## The shear modulus, bulk modulus, elastic constant C13 and elastic constant C33 of crystals that contain sodium

The table below lists the shear modulus, bulk modulus, elastic constant C13 and elastic constant C33 of 9 crystals that contain sodium, all of which I calculated with SevenNet-l3i5 in SevenNet 0.13.0. Calculations like these do not show whether all of these crystals can actually be made, and some of them exist only on paper.

| crystal | structure | shear modulus (GPa) | bulk modulus (GPa) | C13 (GPa) | C33 (GPa) |
|---|---|---|---|---|---|
| NaLaHf2O6 | P4/mmm | 80.49 | 170.1 | 105 | 338 |
| NaLaZr2O6 | P4/mmm | 68.25 | 157.4 | 101 | 310 |
| Ba6Na2BiSbO12 | R-3 | 38.44 | 77.5 | 41 | 138 |
| NaNb2AgO6 | R3 | 23.69 | 104.6 | 68 | 159 |
| NaTaAs2 | R-3m | 16.22 | 43.1 | 34 | 52 |
| Na2TaZnO4 | P-6m2 | 15.04 | 63.1 | 29 | 53 |
| NaAlS2 | P3m1 | 11.28 | 32.1 | 17 | 55 |
| NaReO4 | I4_1/a | 9.97 | 23.6 | 17 | 38 |
| NaEuTl2 | P4/mmm | 8.73 | 23.3 | 18 | 34 |

The bulk modulus ranges from 23.3 GPa for NaEuTl2 to 170.1 GPa for NaLaHf2O6. When I compared the bulk modulus with the shear modulus, a higher bulk modulus was most of the time linked to a higher shear modulus. I noticed at least one case that does not fit. With 104.6 GPa, the bulk modulus of NaNb2AgO6 is higher than the 77.5 GPa of Ba6Na2BiSbO12, but the shear modulus of NaNb2AgO6 is lower, at 23.69 GPa against 38.44 GPa.